**Computed volume per atom, Poisson's ratio, density and shear modulus for crystals of space group P2_1/m**

The table lists 10 crystals of space group P2_1/m with their volume per atom, Poisson's ratio, density and shear modulus. All values come from MACE-MPA-0 calculations run in MACE 0.3.16.

| crystal | volume per atom (Å³) | Poisson's ratio | density (g/cm³) | shear modulus (GPa) |
|---|---|---|---|---|
| SiGeSn2 | 28.07 | 0.34 | 5.0 | 19 |
| MnMoS3 | 17.61 | 0.19 | 4.7 | 23 |
| CaMgH4 | 10.82 | 0.27 | 1.7 | 23 |
| Y2O3 | 14.08 | 0.38 | 5.3 | 36 |
| Al4CoNi3Si4 | 14.10 | 0.33 | 4.5 | 50 |
| HfMoS3 | 18.12 | 0.25 | 6.8 | 52 |
| Co5AgPd | 12.76 | 0.30 | 9.5 | 75 |
| HfTiSiGe | 16.56 | 0.25 | 8.2 | 88 |
| CrNi6Mo | 11.58 | 0.30 | 9.0 | 97 |
| Ta3NbC2 | 13.89 | 0.31 | 13.1 | 122 |

The Poisson's ratio and the shear modulus do not track each other here. Knowing one tells you little about the other. 3 of the crystals contain molybdenum. Their average Poisson's ratio comes to 0.25. The other crystals average 0.31.